### Sheets that contain selenium, band gap and ionisation energy

For each of 11 sheets that contain selenium, the band gap and ionisation energy were calculated with PBE, using Quantum ESPRESSO, and are entered in the table. Structures were relaxed beforehand with PBEsol.

| crystal | band gap (eV) | ionisation energy (eV) |
|---|---|---|
| P2Se3 | 1.759 | 5.370 |
| HgBiSe2S | 0.713 | 5.176 |
| WSeC | 0.000 | 4.193 |
| HfSeS | 0.742 | 5.742 |
| Sn2SeS | 1.004 | 4.263 |
| PtSe2 | 1.428 | 5.681 |
| CrPSe4 | 0.303 | 5.495 |
| SnAsSe3 | 0.670 | 5.091 |
| Hf3SeS5 | 1.075 | 6.133 |
| WSe2 | 1.675 | 5.087 |
| BiSb3Se6 | 0.590 | 5.456 |

Of all entries, P2Se3 shows the largest band gap (1.759 eV) and WSeC the smallest (0.000 eV). In this table the band gap and the ionisation energy show no clear relation.